Calculated minimum direct gap and bulk modulus for crystals of four elements

The following table covers 8 crystals of four elements. It shows their calculated minimum direct gap and bulk modulus, obtained with HISS in the unnamed plane-wave code. We should keep one limit in mind. These calculations cannot tell us whether every crystal here can actually be made, and some exist only on paper.

| crystal | structure | minimum direct gap (eV) | bulk modulus (GPa) |
|---|---|---|---|
| HfMnIrGe | F-43m | 1.47 | 228.6 |
| Zn2AlAuTe4 | I-42m | 2.09 | 55.0 |
| ZrMnIrGe | F-43m | 2.20 | 220.4 |
| Zn2AlAgTe4 | I-42m | 2.42 | 50.3 |
| Mg2GaAgTe4 | I-42m | 2.57 | 42.2 |
| TiMnIrGe | F-43m | 2.71 | 252.6 |
| Li2Al2SeS3 | C2 | 4.75 | 49.1 |
| Zn2SiSnO6 | R3 | 5.48 | 253.4 |

Knowing the minimum direct gap of a crystal here tells us little about its bulk modulus. The two are not clearly related. The bulk modulus has no steady direction along TiMnIrGe 252.6 GPa, ZrMnIrGe 220.4 GPa, HfMnIrGe 228.6 GPa, even though each step only replaces one element by the next one down its group.